## Band gaps across crystals that contain zirconium

Here are the band gaps of 6 crystals that contain zirconium, as obtained from QSGW calculations with VASP 6.6.1. All geometries come from an earlier relaxation with HSE06. The mean atomic mass is given by the composition, so it does not come out of the calculations.

| crystal | structure | band gap (eV) | mean atomic mass (u) |
|---|---|---|---|
| BaZrAl2O6 | R32 | 5.89 | 38 |
| ZrSnO4 | P-4m2 | 4.26 | 46 |
| SrZrAl2O6 | R32 | 6.43 | 33 |
| CaZrAl2O6 | R32 | 6.74 | 28 |
| ZrO2 | P4_2/nmc | 6.76 | 41 |
| ZrAl2PbO6 | R32 | 4.32 | 45 |

The mean atomic mass and the band gap tend to move in opposite directions in this table. An exception to this is ZrO2 compared with SrZrAl2O6. Its mean atomic mass is higher (41 u against 33 u), and still its band gap (6.76 eV) is larger than that of SrZrAl2O6 (6.43 eV).

The band gap ranges from 4.26 eV for ZrSnO4 up to 6.76 eV for ZrO2. Replacing one element by the next one down its group decreases the band gap at each step: CaZrAl2O6 6.74 eV, SrZrAl2O6 6.43 eV, BaZrAl2O6 5.89 eV.